Below are band gaps of 8 crystals of space group P-6m2. The values come from G0W0@PBE calculations run in ABINIT 10.8.3. Before this step, each structure was relaxed with PBE+D3(BJ). The mass column is derived from the formula alone.

```
crystal   mean atomic mass (u)  band gap (eV)
WMoO4                       57           1.01
WMoTe4                     132           0.92
CrMoS4                      46           0.88
MoSnS4                      57           0.45
WMoSe2S2                    84           1.24
WMoSe4                      99           1.20
AlBN2                       16           3.69
MoTeSe                     101           1.01
```

AlBN2 has the largest band gap, 3.69 eV. MoSnS4 has the smallest, 0.45 eV. Within these crystals, mean atomic mass says little about band gap.